**Mean nearest-neighbour distance and density of crystals of space group P6_3/mmc**

The rows hold 17 crystals of space group P6_3/mmc. Their mean nearest-neighbour distance and density are calculated values, obtained with PET-OMAD-S in UPET 0.3.1. Unlike the other values, mean atomic mass is taken directly from the formula.

| crystal | mean nearest-neighbour distance (Å) | density (g/cm³) | mean atomic mass (u) |
|---|---|---|---|
| LiH | 1.87 | 0.73 | 3.97 |
| ScAl3C3 | 2.06 | 3.34 | 23.13 |
| CaHCl | 2.45 | 2.58 | 25.51 |
| TiO2 | 1.80 | 1.84 | 26.62 |
| Al5Co2 | 2.37 | 4.45 | 36.11 |
| SrAl2P2 | 2.55 | 3.03 | 40.71 |
| ZrAl2 | 2.75 | 4.64 | 48.40 |
| Co2Si | 2.28 | 7.84 | 48.65 |
| SiGe | 2.37 | 3.94 | 50.36 |
| InAgO2 | 2.09 | 7.20 | 63.67 |
| Rb2S | 3.32 | 3.55 | 67.67 |
| Mn3Ir | 2.45 | 13.18 | 89.26 |
| PbSbS2 | 2.74 | 6.23 | 98.27 |
| Pd | 2.73 | 12.13 | 106.42 |
| SrIn3 | 3.20 | 6.52 | 108.02 |
| Hf2S | 2.60 | 11.41 | 129.68 |
| Pt2Sb3 | 2.77 | 11.24 | 151.09 |

- Crystals with a larger mean nearest-neighbour distance tend to have a higher mean atomic mass.
- Exceptions exist. Take ZrAl2: its mean nearest-neighbour distance, 2.75 Å, is larger than that of Mn3Ir, 2.45 Å. Yet its mean atomic mass, 48.40 u, is lower than that of Mn3Ir, 89.26 u.
- Rb2S and Hf2S are another exception. Rb2S has the larger mean nearest-neighbour distance, 3.32 Å against 2.60 Å. Yet its mean atomic mass is lower, 67.67 u against 129.68 u.
- Compare ZrAl2 (mean nearest-neighbour distance 2.75 Å, mean atomic mass 48.40 u) with Pt2Sb3 (mean nearest-neighbour distance 2.77 Å, mean atomic mass 151.09 u). The mean nearest-neighbour distance is nearly equal, the mean atomic mass is not.
- No crystal in the table exceeds Rb2S in mean nearest-neighbour distance, at 3.32 Å. None falls below TiO2, at 1.80 Å.